I ran PBEsol calculations in GPAW 26.7.0 for 19 films that contain phosphorus, and the table gives the minimum direct gap, ionisation energy and mean nearest-neighbour distance that came out of them.

```json
[
  {"crystal": "AlIn3As2P2(010)", "crystal structure": "Cm", "film": "4.1 Å", "minimum direct gap (eV)": 1.84, "ionisation energy (eV)": 5.38, "mean nearest-neighbour distance (Å)": 2.4358},
  {"crystal": "Al5As2P3(100)", "crystal structure": "Imm2", "film": "7.9 Å", "minimum direct gap (eV)": 1.28, "ionisation energy (eV)": 5.62, "mean nearest-neighbour distance (Å)": 2.3612},
  {"crystal": "ZnSiP2(11-20)", "crystal structure": "P3m1", "film": "7.5 Å", "minimum direct gap (eV)": 0.95, "ionisation energy (eV)": 5.19, "mean nearest-neighbour distance (Å)": 2.2260},
  {"crystal": "RbKZn2P2(11-20)", "crystal structure": "–", "film": "8 Å, Rb at the surface", "minimum direct gap (eV)": 1.31, "ionisation energy (eV)": 3.45, "mean nearest-neighbour distance (Å)": 2.5517},
  {"crystal": "BP(110)", "crystal structure": "zinc blende", "film": "20.8 Å", "minimum direct gap (eV)": 1.35, "ionisation energy (eV)": 5.47, "mean nearest-neighbour distance (Å)": 1.9429},
  {"crystal": "MgGeP2(110)", "crystal structure": "I-42d", "film": "8.2 Å", "minimum direct gap (eV)": 1.04, "ionisation energy (eV)": 5.42, "mean nearest-neighbour distance (Å)": 2.3445},
  {"crystal": "Al3As2P(100)", "crystal structure": "I-4m2", "film": "7.9 Å", "minimum direct gap (eV)": 1.54, "ionisation energy (eV)": 5.47, "mean nearest-neighbour distance (Å)": 2.3942},
  {"crystal": "KNaZn2P2(11-20)", "crystal structure": "–", "film": "8 Å, Na at the surface", "minimum direct gap (eV)": 1.52, "ionisation energy (eV)": 4.66, "mean nearest-neighbour distance (Å)": 2.5233},
  {"crystal": "AlInAsP(11-20)", "crystal structure": "R3m", "film": "4.1 Å", "minimum direct gap (eV)": 1.96, "ionisation energy (eV)": 5.58, "mean nearest-neighbour distance (Å)": 2.3922},
  {"crystal": "Al2SbP(11-20)", "crystal structure": "R3m", "film": "4.1 Å", "minimum direct gap (eV)": 1.89, "ionisation energy (eV)": 5.58, "mean nearest-neighbour distance (Å)": 2.3862},
  {"crystal": "GaP(11-20)", "crystal structure": "wurtzite", "film": "9.7 Å", "minimum direct gap (eV)": 1.82, "ionisation energy (eV)": 5.50, "mean nearest-neighbour distance (Å)": 2.3494},
  {"crystal": "NaZnP(100)", "crystal structure": "P4/nmm", "film": "10.0 Å", "minimum direct gap (eV)": 0.59, "ionisation energy (eV)": 3.81, "mean nearest-neighbour distance (Å)": 2.5837},
  {"crystal": "Al2BAsP2(100)", "crystal structure": "I-4m2", "film": "3.6 Å", "minimum direct gap (eV)": 1.49, "ionisation energy (eV)": 5.03, "mean nearest-neighbour distance (Å)": 2.1130},
  {"crystal": "BPS4(100)", "crystal structure": "I-4", "film": "13.2 Å", "minimum direct gap (eV)": 2.18, "ionisation energy (eV)": 5.60, "mean nearest-neighbour distance (Å)": 1.9397},
  {"crystal": "AlIn4As3P2(100)", "crystal structure": "C2", "film": "9.4 Å", "minimum direct gap (eV)": 1.04, "ionisation energy (eV)": 4.47, "mean nearest-neighbour distance (Å)": 2.5167},
  {"crystal": "Al5As4P(100)", "crystal structure": "Imm2", "film": "4.0 Å", "minimum direct gap (eV)": 1.98, "ionisation energy (eV)": 5.73, "mean nearest-neighbour distance (Å)": 2.3660},
  {"crystal": "In3SbAsP(11-20)", "crystal structure": "P3m1", "film": "8.7 Å", "minimum direct gap (eV)": 0.89, "ionisation energy (eV)": 4.87, "mean nearest-neighbour distance (Å)": 2.6041},
  {"crystal": "Al2AsP(11-20)", "crystal structure": "R3m", "film": "9.9 Å", "minimum direct gap (eV)": 1.19, "ionisation energy (eV)": 5.40, "mean nearest-neighbour distance (Å)": 2.3714},
  {"crystal": "ScAl2P3(11-20)", "crystal structure": "P-6m2", "film": "3.6 Å", "minimum direct gap (eV)": 0.60, "ionisation energy (eV)": 5.14, "mean nearest-neighbour distance (Å)": 2.4025}
]
```

A larger minimum direct gap usually goes with a higher ionisation energy here. Compare AlIn3As2P2(010) with Al5As2P3(100). Although AlIn3As2P2(010) has the larger minimum direct gap, 1.84 eV against 1.28 eV, its ionisation energy of 5.38 eV is lower than that of Al5As2P3(100), 5.62 eV. I find almost the same minimum direct gap for NaZnP(100) and ScAl2P3(11-20), 0.59 eV against 0.60 eV, while the ionisation energy differs clearly: 3.81 eV against 5.14 eV. If I take the 4 crystals that contain zinc, their ionisation energies average 4.28 eV. For the rest of the table the average is 5.35 eV.